Minimum direct gaps of crystals that contain silicon from calculation

In a series of VASP 6.6.1 calculations with HSE12, the minimum direct gaps were determined for 8 crystals that contain silicon, and the table summarizes the outcome. As a preliminary step, the crystal structures had been relaxed with r2SCAN, and these structures were then used unchanged. The mean atomic mass listed for each crystal follows from its formula alone and does not come from the calculations.

| crystal | structure | minimum direct gap (eV) | mean atomic mass (u) |
|---|---|---|---|
| Si7PbC8 | F-43m | 2.56 | 31.2 |
| SiO2 | Pbca | 8.62 | 20.0 |
| Mg2Si | antifluorite | 2.79 | 25.6 |
| MgCu2SiSe3S | Cm | 2.60 | 56.1 |
| BaSi2 | P4_332 | 0.52 | 64.5 |
| Si7Sn | P-4m2 | 1.08 | 39.4 |
| Si7Ge | P-4m2 | 1.45 | 33.7 |
| Si7GeC8 | F-43m | 2.59 | 22.8 |

Within the table, SiO2 has the largest minimum direct gap, at 8.62 eV, while BaSi2 has the smallest, at 0.52 eV. A general tendency emerges from the data, in that a lower mean atomic mass is usually found in crystals with a larger minimum direct gap. Not all crystals follow the trend, as MgCu2SiSe3S and Si7PbC8 show. The minimum direct gap is larger for MgCu2SiSe3S (2.60 eV versus 2.56 eV), but the mean atomic mass of MgCu2SiSe3S, 56.1 u, is higher than that of Si7PbC8, 31.2 u.